The defect formation energy, gap between filled and empty levels, maximum shift of a host atom and outward shift of the neighbours shown in the table for 7 point defects in crystals that contain carbon are not measured but computed, using PBE as implemented in VASP.

| crystal | crystal structure | defect | defect formation energy (eV) | gap between filled and empty levels (eV) | max. shift of a host atom (Å) | mean outward shift of neighbours (Å) |
|---|---|---|---|---|---|---|
| Si4SnC5 | R3m | C vacancy (site 5 of 5), cell of 29 atoms | 0.038 | 0.000 | 0.16 | -0.097 |
| SiC2 | P3m1 | C vacancy (site 1 of 4), −1.2% biaxial strain in the (0001) plane, cell of 23 atoms | 1.844 | 0.238 | 0.33 | 0.214 |
| Si5PbC6 | P3m1 | C vacancy (site 4 of 6), cell of 35 atoms | 3.823 | 0.000 | 0.18 | -0.001 |
| Si7SnC8 | Pm | Si vacancy (site 1 of 7), cell of 31 atoms | 6.927 | 0.153 | 0.30 | 0.229 |
| MgPbC2N4 | C2/m | Mg vacancy, cell of 31 atoms | 5.345 | 0.000 | 0.34 | 0.309 |
| GeSiC2 | R3m | Ge-on-C antisite (next to 1 Ge and 3 Si), cell of 28 atoms | 3.086 | 1.266 | 0.27 | 0.271 |
| SiC | wurtzite | C vacancy, cell of 35 atoms | 4.197 | 0.000 | 0.03 | -0.019 |

Of all the crystals in the table, the Mg vacancy in MgPbC2N4 has the largest maximum shift of a host atom, at 0.34 Å, whereas the C vacancy in SiC has the smallest maximum shift of a host atom, at 0.03 Å. If we order the crystals by outward shift of the neighbours, we see that those with a larger outward shift of the neighbours mostly also have a larger maximum shift of a host atom, though not in every case. Compare the Ge-on-C antisite in GeSiC2 with the C vacancy in SiC2: the Ge-on-C antisite in GeSiC2 has the larger outward shift of the neighbours, 0.271 Å against 0.214 Å, while its maximum shift of a host atom of 0.27 Å is smaller than the 0.33 Å of the C vacancy in SiC2. The defects considered here are neutral, and their energies refer to atoms exchanged with the pure elements.